Crystals of three elements: mean nearest-neighbour distance and density

Listed: 13 crystals of three elements, with their mean nearest-neighbour distance and density from PBE calculations in VASP 6.6.1. The mean atomic mass is not a calculated result. It follows from the formula.

```
crystal,mean nearest-neighbour distance (Å),mean atomic mass (u),density (g/cm³)
K5AgTe3 (P-62m),3.177,76.2,2.81
AlB5P6 (Cm),1.999,22.2,2.82
BaSrMg2 (Cm),3.438,68.4,2.91
CsRbBr2 (R-3m),3.573,94.5,3.35
MgTiO3 (I4/mcm),1.998,24.0,3.75
MgCuO2 (P-6m2),2.032,30.0,4.44
Ti3CN2 (P2_1/m),2.123,30.6,5.19
TaV3O8 (C2/m),1.964,38.5,6.03
VCr2N3 (R32),2.030,32.8,6.61
Nb2CrN3 (I4/mmm),2.110,46.6,7.54
YBiO3 (P3m1),2.331,69.2,7.73
Al3RuW (I4mm),2.618,73.2,8.34
TaNbRu2 (I4/mmm),2.755,119.0,12.37
```

Mean nearest-neighbour distance and mean atomic mass mostly rise together: a larger mean nearest-neighbour distance usually means a higher mean atomic mass. This does not hold for MgCuO2 and TaV3O8. The mean nearest-neighbour distance of MgCuO2, 2.032 Å, exceeds the 1.964 Å of TaV3O8, but the mean atomic mass of MgCuO2 is lower: 30.0 u against 38.5 u. A further counterexample is BaSrMg2 compared with Al3RuW. Its mean nearest-neighbour distance is larger (3.438 Å against 2.618 Å), and its mean atomic mass is nevertheless lower (68.4 u against 73.2 u). CsRbBr2 has the largest mean nearest-neighbour distance in the table, 3.573 Å, and TaV3O8 the smallest, 1.964 Å.